This table holds calculated onset of strong absorption and median optical transition energy for 9 crystals that contain nitrogen. The method was r2SCAN (shifted to the HSE06 gap), and the program VASP 6.6.1.

| crystal | structure | onset of absorption above 10 per μm (eV) | median optical transition energy (eV) |
|---|---|---|---|
| AlN | wurtzite | 6.74 | 10.54 |
| ZnCdC2N4 | R-3m | 5.22 | 8.39 |
| CuCNO | P6_3mc | 4.88 | 9.15 |
| Si2PN3 | P2_1 | 3.84 | 7.66 |
| Al2AsN | Cm | 3.42 | 5.85 |
| Al6As5N | P31m | 3.41 | 5.25 |
| CsMg4AsN2 | P4/mmm | 3.07 | 5.28 |
| CuAsN2 | I-42d | 2.85 | 6.15 |
| LuYN2 | P-3m1 | 1.79 | 5.38 |

Among these crystals the onset of strong absorption is highest for AlN (6.74 eV) and lowest for LuYN2 (1.79 eV). As a tendency, the crystals whose onset of strong absorption is higher also show a higher median optical transition energy.

An exception is found in Al6As5N and CuAsN2: the onset of strong absorption of Al6As5N is higher (3.41 eV against 2.85 eV), but its median optical transition energy of 5.25 eV is lower than the 6.15 eV of CuAsN2. For the 4 entries that contain arsenic, the mean onset of strong absorption comes to 3.19 eV. The rest of the table averages 4.49 eV.